### Exciton binding energy and refractive index at 589 nm with excitons for crystals that contain carbon

I calculated the exciton binding energy and refractive index at 589 nm with excitons of 12 crystals that contain carbon with HSE06+BSE, using VASP, and put the results in the table below. The crystal structures come from a prior HSE06 relaxation. The mean atomic mass column comes straight from the chemical formula, not from the calculations.

```
crystal	mean atomic mass (u)	binding energy of the lowest direct exciton (eV)	refractive index at 589 nm, with excitons
SiC3N4 (Pm)	15	0.34	2.363
Hf2CN4 (P-3m1)	61	0.35	2.552
CuCSN (R3m)	30	0.42	2.321
Mg2C3 (Pnnm)	17	0.68	2.605
ZnCN2 (I-42d)	26	0.79	1.979
MgCN2 (R-3m)	16	1.40	1.938
MgCN2 (I-42d)	16	1.41	1.776
CO2 (I-42d)	15	1.47	1.764
SiC2N4 (Pn-3m)	15	2.04	1.736
K2CO3 (P6_3/mcm)	23	2.56	1.626
Li2CO3 (P6_3/mcm)	12	2.78	1.723
Na2CO3 (P6_3/mcm)	18	3.49	1.610
```

Crystals with a higher refractive index at 589 nm with excitons mostly have a smaller exciton binding energy, though not in every case. I'd point to Mg2C3 and SiC3N4 as one exception. The refractive index at 589 nm with excitons is 2.605 for Mg2C3 and 2.363 for SiC3N4, while the exciton binding energy is 0.68 eV for Mg2C3 and 0.34 eV for SiC3N4, so the exciton binding energy of Mg2C3 is larger despite its higher refractive index at 589 nm with excitons. Of all the entries, Mg2C3 comes out with the highest refractive index at 589 nm with excitons (2.605), while the lowest refractive index at 589 nm with excitons belongs to Na2CO3 (1.610). The 4 crystals that contain oxygen have a mean refractive index at 589 nm with excitons of 1.681, the others one of 2.159.